**Crystals of four elements and their calculated densities of states near the Fermi level**

I ran r2SCAN+rVV10 calculations in VASP for 10 crystals of four elements, and the table gives the resulting densities of states near the Fermi level. The crystal structures had been relaxed with PBE+D3(BJ) before these calculations. The mean atomic mass is not a result of the calculations. It follows directly from the formula.

| crystal | structure | DOS within 0.2 eV of the Fermi level (states/eV per atom) | mean atomic mass (u) |
|---|---|---|---|
| HfPd2Te4Se2 | P3m1 | 0.442 | 117.74 |
| AuSbI2Cl2 | P3m1 | 0.614 | 107.24 |
| Ga2Au2Se3S | P3m1 | 0.321 | 100.29 |
| ScNbPTe2 | R3m | 0.638 | 84.81 |
| TiPb2Se2S4 | P-3m1 | 0.414 | 83.16 |
| TiPdMoSe6 | Cm | 0.240 | 80.45 |
| VSnSe2S2 | P-6m2 | 0.581 | 65.29 |
| NbWN2Cl2 | Cm | 0.263 | 62.61 |
| In2B2PN3 | P3m1 | 0.264 | 40.53 |
| Al2B2PN3 | P3m1 | 0.211 | 18.57 |

There is a general tendency for the density of states near the Fermi level to be higher in crystals whose mean atomic mass is higher, with some departures. This does not hold for HfPd2Te4Se2 and ScNbPTe2. Although the mean atomic mass of HfPd2Te4Se2 is higher (117.74 u compared with 84.81 u), its density of states near the Fermi level is lower (0.442 states/eV per atom compared with 0.638 states/eV per atom). Ga2Au2Se3S and VSnSe2S2 form a further exception: Ga2Au2Se3S has the higher mean atomic mass (100.29 u against 65.29 u), yet its density of states near the Fermi level of 0.321 states/eV per atom is lower than the 0.581 states/eV per atom of VSnSe2S2.